A table of minimum direct gaps for crystals of space group P-42_1m

This table gives calculated minimum direct gaps for 8 crystals of space group P-42_1m. The calculations used HSE06@PBE and were run in GPAW. The geometries used here had been relaxed with PBE first. Mean atomic masses were taken from the formulas rather than calculated.

| crystal | mean atomic mass (u) | minimum direct gap (eV) |
|---|---|---|
| WSiO4 | 45.99 | 1.2 |
| WSe3 | 105.19 | 1.8 |
| GeSnO4 | 42.56 | 2.4 |
| Y2Si3P4O3 | 36.16 | 2.4 |
| Li3PSe2S2 | 34.23 | 3.2 |
| AlGaWO6 | 41.84 | 3.2 |
| SnSiO4 | 35.13 | 3.6 |
| MgZnF4 | 27.61 | 7.5 |

The range of minimum direct gap runs from 1.2 eV for WSiO4 up to 7.5 eV for MgZnF4. Ordering the crystals by rising minimum direct gap puts them roughly in order of falling mean atomic mass. WSe3 and WSiO4 run the other way. The minimum direct gap of WSe3, at 1.8 eV, is larger than the 1.2 eV of WSiO4, yet the mean atomic mass of WSe3 is higher, at 105.19 u against 45.99 u.